The table below lists the effective electron mass and mean nearest-neighbour distance of 13 crystals that contain lithium, all calculated with PBEsol in SIESTA 5.4.2.

\begin{tabular}{lrrr}
\hline
crystal & structure & electron mass (mₑ) & mean nearest-neighbour distance (Å) \\
\hline
LiSbTe2 & R-3m & 0.141 & 3.01 \\
KLi4Ag3S4 & P-43m & 0.194 & 2.58 \\
Li2AgF3 & I4/mmm & 0.678 & 2.02 \\
Li4Zn4Sb3P & P-43m & 0.226 & 2.58 \\
Li4Mg4BiAs3 & P-43m & 0.152 & 2.72 \\
LiGaO2 & R-3m & 0.387 & 2.05 \\
LiSbS3 & R3c & 0.567 & 2.51 \\
Li2MgTa2O7 & I4/mmm & 0.422 & 2.02 \\
LiPbBr3 & cubic perovskite & 0.183 & 3.17 \\
LiZnSb & half-Heusler & 0.061 & 2.72 \\
Li3NbO4 & I-42m & 2.574 & 1.91 \\
Cs2LiYCl6 & Fm-3m & 1.237 & 2.79 \\
KLiNb2O6 & R3 & 1.081 & 2.00 \\
\hline
\end{tabular}

Crystals with a larger mean nearest-neighbour distance mostly have a smaller effective electron mass, although this is a tendency rather than a strict rule. Cs2LiYCl6 and LiGaO2 go against this. The mean nearest-neighbour distance is larger for Cs2LiYCl6 (2.79 Å) than for LiGaO2 (2.05 Å), whereas the effective electron mass of Cs2LiYCl6, 1.237 mₑ, is larger than that of LiGaO2, 0.387 mₑ.